The table lists formation energy and band gap for 7 crystals that contain bismuth. All values were calculated with r2SCAN+D3(BJ) in GPAW.

| crystal | structure | formation energy (eV/atom) | band gap (eV) |
|---|---|---|---|
| SiGeBi2Cl2 | Pmm2 | 0.020 | 0.00 |
| Bi8PSe3 | P3m1 | -0.061 | 0.00 |
| Bi2Sb4Te3Se6 | C2/m | -0.243 | 0.59 |
| Bi2Sb2Te3Se3 | C2/m | -0.268 | 0.18 |
| Bi3SbTe3SeS2 | Cm | -0.310 | 0.45 |
| BiSbSe3 | R3m | -0.348 | 0.38 |
| BiSeCl | Pnma | -0.800 | 1.96 |

Where the band gap is larger, the formation energy is usually lower. Compare Bi2Sb4Te3Se6 with BiSbSe3. The band gap of Bi2Sb4Te3Se6 is larger: 0.59 eV against 0.38 eV. The formation energy of Bi2Sb4Te3Se6 is higher: -0.243 eV/atom against -0.348 eV/atom.